# Computed surface energy and mean nearest-neighbour distance across films with (100) faces

Using LAMMPS 22 Jul 2025 with rigid-ion Morse, we calculated the surface energy and mean nearest-neighbour distance of 17 films with (100) faces. The results are tabulated here.

| crystal | crystal structure | film | surface energy (J/m²) | mean nearest-neighbour distance (Å) |
|---|---|---|---|---|
| Ca2SnO4(100) | Pbam | 14.3 Å | 1.7 | 2.12 |
| TiSiO4(100) | Pmn2_1 | 4.2 Å | 2.4 | 1.69 |
| ZrO2(100) | P4_2/mnm | 12.3 Å | 2.5 | 2.07 |
| SnSiO4(100) | Pmn2_1 | 5.9 Å | 1.4 | 1.73 |
| Al2O3(100) | C2/m | 11.5 Å | 1.7 | 1.75 |
| Sr2ZrSnO6(100) | P4/mbm | 5.8 Å | 1.6 | 2.10 |
| ZrTiO4(100) | Pmn2_1 | 7.9 Å | 0.9 | 1.85 |
| SrCaTi2O6(100) | I-42m | 8.2 Å | 1.6 | 1.99 |
| SiGeO4(100) | Pmn2_1 | 4.2 Å | 2.7 | 1.66 |
| BaSrZr2O6(100) | I-42m | 11.8 Å | 2.0 | 2.18 |
| MgZn3O4(100) | Imm2 | 5.2 Å | 1.1 | 1.98 |
| SnO2(100) | I4/m | 16.0 Å | 1.3 | 2.02 |
| ZnO(100) | P4_2/mnm | 5.5 Å | 0.9 | 1.89 |
| MgZn2O3(100) | Cmc2_1 | 14.6 Å | 1.3 | 1.95 |
| Sr2TiO4(100) | I4/mmm | 7.7 Å | 1.1 | 2.11 |
| MgSiO3(100) | C2/m | 18.8 Å | 0.9 | 1.70 |
| BaSrTiO4(100) | I4mm | 9.8 Å | 1.1 | 2.15 |

Mean nearest-neighbour distances range from 1.66 Å for SiGeO4(100) to 2.18 Å for BaSrZr2O6(100). In this set, mean nearest-neighbour distance and surface energy appear unrelated. The mean nearest-neighbour distance barely separates TiSiO4(100) (1.69 Å) from MgSiO3(100) (1.70 Å), whereas the surface energy does (2.4 J/m² versus 0.9 J/m²).